Using DD-RSH-CAM as implemented in VASP 6.6.1, the band gaps were calculated for 12 crystals that contain selenium. The results are shown below. The crystal structures used here had been relaxed beforehand with HSE06+D3. The mean atomic mass in the table is simply derived from the formula of each crystal.

| crystal | band gap (eV) | mean atomic mass (u) |
|---|---|---|
| Sb3As5Se12 (Pm) | 0.84 | 84.4 |
| SbAs3Se6 (Pmc2_1) | 0.86 | 82.0 |
| Sb5As3Se12 (Pm) | 0.98 | 89.1 |
| Sb2Se3 (Pnma) | 1.34 | 96.1 |
| MoSe2 (R3m) | 1.46 | 84.6 |
| InSe (R3m) | 1.50 | 96.9 |
| Zr3SeS5 (R3) | 1.88 | 57.0 |
| GaSe (P6_3/mmc) | 2.33 | 74.3 |
| MgAsSe3 (R-3) | 2.77 | 67.2 |
| Mg2AsPSe6 (R3) | 2.97 | 62.8 |
| MgPSe3 (R-3) | 3.49 | 58.4 |
| Se2C (rutile) | 4.67 | 56.7 |

The largest band gap in the table is that of Se2C, at 4.67 eV. At the other end stands Sb3As5Se12, with 0.84 eV. Crystals with a larger band gap mostly have a lower mean atomic mass. Check InSe and Sb3As5Se12 for yourself. InSe has the larger band gap (1.50 eV, against 0.84 eV for Sb3As5Se12), yet its mean atomic mass (96.9 u) is higher than that of Sb3As5Se12 (84.4 u). Of the crystals in the table, 4 contain antimony. Their mean band gap is 1.00 eV, compared with 2.63 eV for all the others.